### Crystals that contain selenium: calculated band gap and maximum zone-centre phonon frequency without LO shift

The table lists the band gap and maximum zone-centre phonon frequency without LO shift of 12 crystals that contain selenium, calculated with PBE+D3(BJ) in the unnamed code. Measured band gaps are usually larger than those obtained with PBE+D3(BJ).

<table>
<tr><th>crystal</th><th>band gap (eV)</th><th>max. phonon at Γ, no LO shift (cm⁻¹)</th></tr>
<tr><td>VSnSe4 (P-3m1)</td><td>0.00</td><td>262.7</td></tr>
<tr><td>ZrHf2Te3Se3 (P3m1)</td><td>0.00</td><td>244.8</td></tr>
<tr><td>Zr2Te3Se (P3m1)</td><td>0.00</td><td>232.8</td></tr>
<tr><td>PtSnSeS3 (P3m1)</td><td>0.57</td><td>328.5</td></tr>
<tr><td>Bi4Se3O3 (C2)</td><td>0.31</td><td>404.7</td></tr>
<tr><td>WSeS (P6_3mc)</td><td>0.81</td><td>416.4</td></tr>
<tr><td>Ga4Te2SeS (P3m1)</td><td>0.25</td><td>294.3</td></tr>
<tr><td>ScBiTe2Se (R3m)</td><td>0.32</td><td>236.3</td></tr>
<tr><td>Sn3Se4S2 (C2/m)</td><td>0.63</td><td>291.3</td></tr>
<tr><td>ZrSeS (P3m1)</td><td>0.42</td><td>309.2</td></tr>
<tr><td>Ga3SeS2 (C2/m)</td><td>1.21</td><td>353.4</td></tr>
<tr><td>GaSbTe2Se (R3m)</td><td>0.00</td><td>185.4</td></tr>
</table>

The maximum zone-centre phonon frequency without LO shift generally follows the band gap: a larger band gap mostly comes with a higher maximum zone-centre phonon frequency without LO shift. The tendency does not hold for Sn3Se4S2 and Bi4Se3O3. With 0.63 eV against 0.31 eV, Sn3Se4S2 leads in band gap, while its maximum zone-centre phonon frequency without LO shift of 291.3 cm⁻¹ is lower than the 404.7 cm⁻¹ of Bi4Se3O3.